The table lists defect formation energy and outward shift of the neighbours for 10 rubidium vacancies, calculated with MACE-MPA-0 in MACE 0.3.16.

```
crystal   crystal structure                                      defect  defect formation energy (eV)  mean outward shift of neighbours (Å)
RbNbO3                 Amm2                Rb vacancy, cell of 29 atoms                           3.3                                   0.0
Rb3NbO8               I-42m  Rb vacancy (8-fold site), cell of 23 atoms                           3.1                                   0.0
RbLuSe2                R-3m                Rb vacancy, cell of 27 atoms                           1.9                                   0.0
Rb2Sn2O3               R-3m  Rb vacancy (site 2 of 2), cell of 27 atoms                           1.8                                   0.2
Rb2SnO2          P2_12_12_1  Rb vacancy (4-fold site), cell of 39 atoms                           1.5                                   0.1
CsRb3H4               Pm-3m                Rb vacancy, cell of 31 atoms                           1.1                                   0.2
Rb3AuO2                R-3c                Rb vacancy, cell of 23 atoms                           0.9                                   0.2
RbH               rock salt                Rb vacancy, cell of 31 atoms                           0.7                                   0.2
Rb                      hcp                Rb vacancy, cell of 35 atoms                           0.2                                  -0.1
RbI               rock salt                Rb vacancy, cell of 31 atoms                          -0.9                                   0.1
```

Within these crystals, defect formation energy says little about outward shift of the neighbours. Defect formation energy is highest for the Rb vacancy in RbNbO3, at 3.3 eV, and lowest for the Rb vacancy in RbI, at -0.9 eV. The 5 crystals that contain oxygen have a mean defect formation energy of 2.1 eV. The others average 0.6 eV.